Computed lattice parameter a, elastic constant C12, elastic constant C11 and density for a set of crystals with the fluorite structure

This section turns to 8 crystals with the fluorite structure, whose lattice parameter a, elastic constant C12, elastic constant C11 and density were computed with PET-OMat-S as implemented in UPET and are listed in the table that follows.

```json
[
  {"crystal": "ScH2", "a (Å)": 4.78, "C12 (GPa)": 74, "C11 (GPa)": 132.5, "density (g/cm³)": 2.85},
  {"crystal": "ZrO2", "a (Å)": 5.12, "C12 (GPa)": 94, "C11 (GPa)": 519.0, "density (g/cm³)": 6.11},
  {"crystal": "NiGe2", "a (Å)": 5.73, "C12 (GPa)": 84, "C11 (GPa)": 156.4, "density (g/cm³)": 7.22},
  {"crystal": "NiW2", "a (Å)": 5.77, "C12 (GPa)": 217, "C11 (GPa)": 258.4, "density (g/cm³)": 14.76},
  {"crystal": "TiAl2", "a (Å)": 6.20, "C12 (GPa)": 68, "C11 (GPa)": 86.9, "density (g/cm³)": 2.83},
  {"crystal": "ZrS2", "a (Å)": 6.26, "C12 (GPa)": 40, "C11 (GPa)": 233.2, "density (g/cm³)": 4.20},
  {"crystal": "ZrSe2", "a (Å)": 6.61, "C12 (GPa)": 32, "C11 (GPa)": 170.1, "density (g/cm³)": 5.74},
  {"crystal": "AuSb2", "a (Å)": 6.87, "C12 (GPa)": 67, "C11 (GPa)": 77.7, "density (g/cm³)": 9.02}
]
```

Within this set, AuSb2 has the largest lattice parameter a, at 6.87 Å, whereas ScH2 has the smallest lattice parameter a, at 4.78 Å. As a rough tendency, rather than a strict rule, the lattice parameter a is smaller for those crystals whose elastic constant C12 is higher. NiW2 runs against this tendency: its elastic constant C12 of 217 GPa is higher than that of ScH2 (74 GPa), yet its lattice parameter a, 5.77 Å, is larger than the 4.78 Å found for ScH2. A steady rise in the lattice parameter a is found along ZrO2 5.12 Å, ZrS2 6.26 Å, ZrSe2 6.61 Å, where one element is exchanged for the next one down its group.